A table of Poisson's ratio and band gap for crystals that contain barium

This table gives calculated values of Poisson's ratio and band gap for 9 crystals that contain barium. The calculations were done with LDA in the unnamed code.

```
crystal	structure	Poisson's ratio	band gap (eV)
Ba4I5Cl3	Pm	0.319	3.33
BaSrTiSnO6	Pmm2	0.251	3.05
Ba2I2O	Ibam	0.345	2.62
Ba2SrCaTi4O12	I4/mmm	0.258	1.84
Ba4SeS7	P1	0.363	1.18
Ba4Se3S5	P1	0.363	0.91
Ba2Se3S	Pc	0.355	0.63
BaSrNb2O6	Fm-3m	0.295	0.00
BaFeO3	cubic perovskite	0.245	0.00
```

There is no clear link between the band gap and the Poisson's ratio among these crystals. Averaged over the 3 crystals that contain selenium, the Poisson's ratio is 0.360, compared with 0.285 for the remaining crystals.